Below are the band gap and density of 9 crystals that contain lithium. All values come from LDA+U calculations run in SIESTA 5.4.2.

```
crystal     structure  band gap (eV)  density (g/cm³)
Li8TiSnO8        Amm2           3.40             3.24
Li8SiSnO8        Amm2           3.38             3.21
Li8ZrSnO8        Amm2           3.24             3.54
Li8GeSnO8        Amm2           3.22             3.52
LiTiSnSbO6         R3           1.78             5.63
Li8SnPbO8        Amm2           1.77             4.50
LiV4BiO12         P-1           1.55             4.96
LiCuO          I4/mmm           1.53             4.42
Li2TiPbO4       I-4m2           0.61             5.65
```

Ranked by band gap, Li8TiSnO8 stands at the top with 3.40 eV and Li2TiPbO4 at the bottom with 0.61 eV. With some exceptions, the crystals whose band gap is larger show a lower density. For LiTiSnSbO6 and LiCuO, things go the other way: LiTiSnSbO6 leads in band gap with 1.78 eV against 1.53 eV, but its density is higher, at 5.63 g/cm³ compared with 4.42 g/cm³. Similar band gaps do not mean similar densities, as LiTiSnSbO6 and Li8SnPbO8 show with 1.78 eV and 1.77 eV against 5.63 g/cm³ and 4.50 g/cm³.